# Table: band gaps for crystals of space group Cm

Calculations with PBE0@PBE in GPAW 26.7.0 gave the band gaps of the 9 crystals of space group Cm listed here. Before these calculations, each structure was relaxed with rev-vdW-DF2. Do not count the mean atomic mass among the results. You can work it out from the formula.

| crystal | band gap (eV) | mean atomic mass (u) |
|---|---|---|
| GePbO2 | 2.96 | 78 |
| Ge6Sn2Se7S | 1.64 | 79 |
| CdSnI3Br | 3.05 | 115 |
| CdSnO2 | 1.87 | 66 |
| CdSn3O4 | 2.20 | 67 |
| Ge3Pb5O8 | 2.46 | 86 |
| Mg2GeSnO4 | 3.56 | 38 |
| Ge8TeSe3S4 | 1.83 | 67 |
| ZnSnO2 | 3.02 | 54 |

Start with the extremes. Mg2GeSnO4 has the largest band gap in the table, at 3.56 eV. Ge6Sn2Se7S has the smallest, at 1.64 eV. Now compare band gap and mean atomic mass. In this table there is no clear relation between them. Take CdSnI3Br and ZnSnO2. By band gap they are almost twins, at 3.05 eV and 3.02 eV. By mean atomic mass they differ clearly, at 115 u and 54 u.